## Volume per atom, bulk modulus and Young's modulus for a set of crystals of space group C2/m that contain antimony

Below are the volume per atom, bulk modulus and Young's modulus for 15 crystals of space group C2/m that contain antimony, calculated with PET-OMat-S as implemented in UPET. The mean atomic mass column comes straight from the chemical formula rather than from the calculations.

| crystal | volume per atom (Å³) | mean atomic mass (u) | bulk modulus (GPa) | Young's modulus (GPa) |
|---|---|---|---|---|
| K2BiSbTe4 | 37.34 | 114.9 | 24.8 | 36.64 |
| Na2BiSbTe4 | 33.06 | 110.9 | 26.9 | 37.67 |
| GeBiSbTe4 | 31.28 | 130.5 | 30.7 | 27.47 |
| Mg6Sb2AsP | 25.89 | 49.5 | 43.6 | 59.46 |
| Ca4NbSbS8 | 24.76 | 45.1 | 39.7 | 49.36 |
| MnCoSb6 | 24.71 | 105.6 | 62.1 | 108.91 |
| Mg6SbAsP2 | 23.94 | 40.4 | 50.3 | 75.58 |
| Sr2CaMgCu4Sb4 | 23.78 | 81.7 | 46.5 | 62.01 |
| Ru3OsSb8 | 21.89 | 122.3 | 117.7 | 177.35 |
| Ga2Pt3Sb2 | 20.45 | 138.3 | 108.2 | 77.81 |
| Ga2Pd3Sb2 | 20.29 | 100.3 | 90.5 | 68.97 |
| Ga2Ru3Sb2 | 19.14 | 98.0 | 101.5 | 100.43 |
| Zr2Si3Sb | 18.55 | 64.7 | 107.8 | 138.60 |
| MnSnSb2O8 | 14.88 | 45.4 | 48.2 | 64.23 |
| ScAlSb2O6 | 12.87 | 41.1 | 117.0 | 172.58 |

The Young's modulus spans from 27.47 GPa for GeBiSbTe4 up to 177.35 GPa for Ru3OsSb8. As a rough rule in this table, the bulk modulus is higher for crystals whose Young's modulus is higher, although not every pair follows it. One pair that goes against the trend is MnCoSb6 and Ga2Pt3Sb2. The Young's modulus is 108.91 GPa for MnCoSb6 and 77.81 GPa for Ga2Pt3Sb2, while the bulk modulus is 62.1 GPa and 108.2 GPa, so the bulk modulus of MnCoSb6 is lower despite its higher Young's modulus. The mean Young's modulus is 33.93 GPa over the 3 crystals that contain bismuth and 96.27 GPa over the others.